Table of minimum direct gaps for crystals of three elements

The table below gives the minimum direct gaps of 6 crystals of three elements, calculated with r2SCAN+D3(BJ) in VASP. The structures used here had already been relaxed with another method, PBE+D3(BJ). One column is not a result of the calculations at all: the mean atomic mass is given by the formula.

<table>
<tr><th>crystal</th><th>structure</th><th>mean atomic mass (u)</th><th>minimum direct gap (eV)</th></tr>
<tr><td>Bi4Se3S3</td><td>C2/m</td><td>116.9</td><td>0.546</td></tr>
<tr><td>AlAuSe2</td><td>Pmn2_1</td><td>95.5</td><td>0.636</td></tr>
<tr><td>AlGa2N3</td><td>P3m1</td><td>34.7</td><td>2.429</td></tr>
<tr><td>AlGaO3</td><td>R3m</td><td>28.9</td><td>2.483</td></tr>
<tr><td>AlBN2</td><td>P3m1</td><td>16.5</td><td>2.123</td></tr>
<tr><td>B6PN5</td><td>P-6m2</td><td>13.8</td><td>0.479</td></tr>
</table>

Of all the crystals listed, AlGaO3 has the largest minimum direct gap (2.483 eV) and B6PN5 the smallest (0.479 eV). Knowing the mean atomic mass of a crystal here tells you little about its minimum direct gap.